All entries in the table come from LDA calculations in VASP and give the birefringence and lattice parameter a of 10 crystals of space group P-3m1.

```json
[
  {"crystal": "MgBe2N2", "birefringence, extraordinary less ordinary index": 0.070, "a (Å)": 2.91},
  {"crystal": "MgBe2P2", "birefringence, extraordinary less ordinary index": 0.048, "a (Å)": 3.60},
  {"crystal": "Ca2MgO3", "birefringence, extraordinary less ordinary index": -0.004, "a (Å)": 3.21},
  {"crystal": "La2O3", "birefringence, extraordinary less ordinary index": -0.009, "a (Å)": 3.88},
  {"crystal": "LaYO3", "birefringence, extraordinary less ordinary index": -0.015, "a (Å)": 3.76},
  {"crystal": "Mg5ZnO6", "birefringence, extraordinary less ordinary index": -0.015, "a (Å)": 2.95},
  {"crystal": "Mg2ZnO3", "birefringence, extraordinary less ordinary index": -0.021, "a (Å)": 2.96},
  {"crystal": "Ca5ZnO6", "birefringence, extraordinary less ordinary index": -0.025, "a (Å)": 3.29},
  {"crystal": "Ca2CdO3", "birefringence, extraordinary less ordinary index": -0.036, "a (Å)": 3.34},
  {"crystal": "Ca2ZnO3", "birefringence, extraordinary less ordinary index": -0.043, "a (Å)": 3.24}
]
```

MgBe2N2 has the highest birefringence (0.070) and Ca2ZnO3 the lowest birefringence (-0.043). Knowing the birefringence of a crystal here says little about its lattice parameter a. A mean birefringence of 0.016 holds for the 5 crystals that contain magnesium, compared with -0.026 for the remaining ones.